Each row gives one of 13 crystals that contain platinum, with the formation energy, density of states near the Fermi level, mean nearest-neighbour distance and density calculated with r2SCAN+rVV10 in VASP.

```
crystal             formation energy (eV/atom)  DOS within 0.2 eV of the Fermi level (states/eV per atom)  mean nearest-neighbour distance (Å)  density (g/cm³)
ZrPt3 (Cu3Au type)                      -1.118                                                        0.2                                2.839             17.4
Ti2Al3PtRu4 (R3m)                       -0.943                                                        0.3                                2.574              9.3
TiPt2Te3Se3 (P3m1)                      -0.627                                                        0.4                                2.611              8.1
NbPtSe2S2 (P3m1)                        -0.754                                                        0.4                                2.486              6.8
LiPt2Sn (Heusler)                       -0.632                                                        0.4                                2.719             13.8
TaPtSe2S2 (C2/m)                        -0.644                                                        0.5                                2.473              7.6
PtMoS4 (C2/m)                           -0.486                                                        0.5                                2.406              6.2
PtMoSe4 (C2/m)                          -0.331                                                        0.5                                2.533              7.8
TaPtSe4 (P2/m)                          -0.564                                                        0.5                                2.550              8.4
PtMoSe4 (P2/m)                          -0.326                                                        0.6                                2.531              7.8
CoPt (CsCl type)                        -0.038                                                        0.8                                2.611             15.4
NiPtRu2 (P-6m2)                          0.180                                                        1.2                                2.566             14.2
VPt (CsCl type)                         -0.376                                                        1.3                                2.691             13.6
```

The density of states near the Fermi level and the formation energy mostly rise together across the table. One exception is TaPtSe2S2. It has a higher density of states near the Fermi level than TiPt2Te3Se3, 0.5 states/eV per atom against 0.4 states/eV per atom, but a lower formation energy, -0.644 eV/atom against -0.627 eV/atom. A further exception: VPt has a higher density of states near the Fermi level than PtMoSe4 (P2/m) (1.3 states/eV per atom against 0.6 states/eV per atom), while the formation energy of VPt (-0.376 eV/atom) is lower than that of PtMoSe4 (P2/m) (-0.326 eV/atom).